Crystals that contain nickel: formation energy, volume per atom and density

This table holds calculated formation energy, volume per atom and density for 15 crystals that contain nickel. The method is PBE, and the program is VASP 6.6.1. Unlike the other columns, the mean atomic mass is taken from the formula alone.

```
crystal         structure  formation energy (eV/atom)  volume per atom (Å³)  density (g/cm³)  mean atomic mass (u)
RbK3Ni2O4            Amm2                      -1.166                 21.52             2.96                    38
InNiAu2Sn            P3m1                      -0.027                 20.63            11.05                   137
NiCuPdSn           Pmn2_1                      -0.215                 14.68             9.83                    87
MnNi2Sn           Heusler                      -0.178                 13.90             8.69                    73
Fe2Ni        antifluorite                       0.478                 13.77             6.85                    57
Fe3Ni5PdPt3            Pm                      -0.131                 12.90            12.36                    96
Ti2Co5NiW2         P4/mmm                      -0.072                 12.88            10.53                    82
CoNiRu2              P3m1                       0.109                 12.56            10.57                    80
Ni3PtSi4               R3                      -0.366                 12.43             8.08                    60
GaNi            CsCl type                      -0.364                 12.42             8.57                    64
MnFeNi5Pt            Imma                      -0.155                 11.97            10.40                    75
NiCu7                Cmmm                       0.003                 11.81             8.85                    63
MnFe3CoNi3          P-4m2                       0.036                 11.48             8.27                    57
Mn2CoNi              P2/m                       0.135                 11.36             8.31                    57
LiNiO2              Fd-3m                      -1.294                  8.57             4.73                    24
```

Crystals with a higher mean atomic mass mostly have a higher density too. Compare NiCuPdSn and CoNiRu2. The mean atomic mass of NiCuPdSn is higher, 87 u against 80 u, but its density is lower: 9.83 g/cm³ against 10.57 g/cm³.

Why is NiCuPdSn less dense than CoNiRu2 when its atoms are heavier? Density is mean atomic mass divided by volume per atom, and the volume per atom of NiCuPdSn is 14.68 Å³, against 12.56 Å³ for CoNiRu2. That larger volume decides it. The density ranges from 2.96 g/cm³ for RbK3Ni2O4 up to 12.36 g/cm³ for Fe3Ni5PdPt3.